The data set covers 15 films with (010) faces. For each of them the table gives the mean nearest-neighbour distance and surface energy, calculated with MACE-MPA-0 in MACE.

```
crystal         crystal structure    film  mean nearest-neighbour distance (Å)  surface energy (J/m²)
TiO2(010)                    Pnma   9.4 Å                               1.8357                    0.5
MgZnO2(010)                  Pmmn   4.2 Å                               2.1336                    0.7
NiP(010)                     Pbca   3.4 Å                               2.2153                    0.7
ScAl2InO6(010)             P2_1/c   5.1 Å                               1.8616                    0.8
Cd2SnO4(010)                 Pbam  10.0 Å                               2.1360                    0.8
ZrHfO4(010)                  Pmmn   3.6 Å                               2.0010                    0.8
La2MgTiO6(010)             P2_1/c  11.1 Å                               2.0461                    1.0
Ga3Pd7(010)                  C2/m   8.2 Å                               2.5474                    1.4
HfTi2CN2(010)                Immm   4.4 Å                               2.1580                    1.8
ZrSi(010)                    Cmcm  14.9 Å                               2.5967                    1.9
Ti5Nb(010)                     Cm   8.5 Å                               2.7267                    1.9
TiSi2(010)                   Fddd   6.1 Å                               2.5369                    2.0
ZrHfSi2(010)               Pmc2_1  15.9 Å                               2.5606                    2.2
CoNiRu(010)                P2_1/m   5.1 Å                               2.4220                    2.5
TaIrSi(010)                  Pnma   7.6 Å                               2.4717                    2.8
```

As a rule, the mean nearest-neighbour distance is larger where the surface energy is higher, though not in every case. TaIrSi(010) has a higher surface energy than Ti5Nb(010) (2.8 J/m² against 1.9 J/m²), yet its mean nearest-neighbour distance is smaller (2.4717 Å against 2.7267 Å). The tendency likewise fails for La2MgTiO6(010) against NiP(010). The surface energy is higher for La2MgTiO6(010) (1.0 J/m²) than for NiP(010) (0.7 J/m²), while the mean nearest-neighbour distance is smaller for La2MgTiO6(010) (2.0461 Å) than for NiP(010) (2.2153 Å). In this table Ti5Nb(010) reaches the largest mean nearest-neighbour distance, 2.7267 Å, while TiO2(010) has the smallest mean nearest-neighbour distance, 1.8357 Å.